### Computed density, lattice parameter a and density of states near the Fermi level of crystals of space group I4mm

Here are density, lattice parameter a and density of states near the Fermi level for 6 crystals of space group I4mm. The calculations used rSCAN and were carried out in VASP 6.6.1.

| crystal | density (g/cm³) | a (Å) | DOS within 0.2 eV of the Fermi level (states/eV per atom) |
|---|---|---|---|
| WSiGe | 11.1 | 3.269 | 0.11 |
| NbW2Si5Ge | 8.8 | 3.243 | 0.20 |
| LaFeGe3 | 7.3 | 4.335 | 0.48 |
| HfWSi | 13.0 | 3.333 | 0.37 |
| LaIrGe3 | 9.1 | 4.448 | 0.28 |
| W2MoSi5Ge | 9.1 | 3.227 | 0.08 |

The density of states near the Fermi level ranges from 0.08 states/eV per atom for W2MoSi5Ge to 0.48 states/eV per atom for LaFeGe3. The lattice parameters a mostly follow the densities of states near the Fermi level. A crystal with a higher density of states near the Fermi level usually has a larger lattice parameter a. Compare NbW2Si5Ge with WSiGe. The density of states near the Fermi level of NbW2Si5Ge, 0.20 states/eV per atom, is higher than the 0.11 states/eV per atom of WSiGe. The lattice parameter a of NbW2Si5Ge, 3.243 Å, is smaller than the 3.269 Å of WSiGe. This goes against the tendency.